This memo covers 6 crystals of space group I-4. Their density, band gap and lattice parameter a come from RPBE calculations run in SIESTA and are given in the table that follows.

| crystal | density (g/cm³) | band gap (eV) | a (Å) |
|---|---|---|---|
| LiYZrHfO6 | 5.8 | 3.9 | 5.650 |
| LiLaZrHfO6 | 6.2 | 3.5 | 5.745 |
| LiScZrHfO6 | 5.4 | 3.0 | 5.577 |
| LiZrHfBiO6 | 7.0 | 2.0 | 5.740 |
| Cu2ZnSnS4 | 4.2 | 0.1 | 5.570 |
| Cu2HgSnS4 | 5.1 | 0.0 | 5.684 |

The lattice parameter a spans a range from 5.570 Å for Cu2ZnSnS4 up to 5.745 Å for LiLaZrHfO6. In most rows, a higher density is paired with a larger lattice parameter a. Treat this as a tendency, not a rule. A counterexample: LiYZrHfO6 (density 5.8 g/cm³, lattice parameter a 5.650 Å) and Cu2HgSnS4 (density 5.1 g/cm³, lattice parameter a 5.684 Å). The density of LiYZrHfO6 is higher, yet its lattice parameter a is smaller. A clean group trend appears in LiScZrHfO6 5.577 Å, LiYZrHfO6 5.650 Å, LiLaZrHfO6 5.745 Å: as one element moves down its group, the lattice parameter a rises step by step.

With RPBE, volumes are usually slightly above measured values, so densities are slightly below them.